### A table of bulk modulus and longitudinal speed of sound for crystals that contain tellurium

Collected here are the bulk modulus and longitudinal speed of sound of 18 crystals that contain tellurium, as obtained from PET-MAD-S 1.6 calculations in UPET.

| crystal | bulk modulus (GPa) | longitudinal speed of sound (km/s) |
|---|---|---|
| Ir3Te5Se (Cm) | 88.9 | 3.87 |
| Hf2Te2HF3 (Fmmm) | 66.8 | 4.39 |
| Zn5TeSe2S2 (I-4m2) | 62.9 | 4.56 |
| Ge4Te3Se (C2/m) | 51.9 | 4.08 |
| Mg6TeSeS4 (P3m1) | 51.3 | 5.36 |
| ZnCdCu4Ge2Te8 (C2) | 49.8 | 3.64 |
| Mg3CdTeSeS2 (Pmm2) | 49.3 | 4.55 |
| Mg6TeSe3S2 (Pm) | 48.2 | 4.87 |
| ZnHg3TeSe2S (Pm) | 47.7 | 3.07 |
| ZnTe (wurtzite) | 46.9 | 3.75 |
| Hg3Te2Se (Imm2) | 40.5 | 2.69 |
| Mg2ZnCd2Hg3Te8 (Cm) | 39.2 | 3.09 |
| Mg4Cd5HgTe10 (C222) | 37.0 | 3.17 |
| Sn6Te2SeS3 (C2/m) | 36.8 | 3.37 |
| NaAuTe (P6_3/mmc) | 34.8 | 2.64 |
| Zn2GaIn3Te8 (C2) | 28.4 | 3.07 |
| Pb4TeSe3 (R3m) | 20.8 | 2.11 |
| Cs2LaYZn2Te6 (C2/m) | 18.6 | 2.57 |

In most cases, a crystal with a higher bulk modulus also has a higher longitudinal speed of sound. Ir3Te5Se and Mg6TeSe3S2 run against this tendency: the bulk modulus of Ir3Te5Se is higher (88.9 GPa against 48.2 GPa), yet its longitudinal speed of sound is lower (3.87 km/s against 4.87 km/s).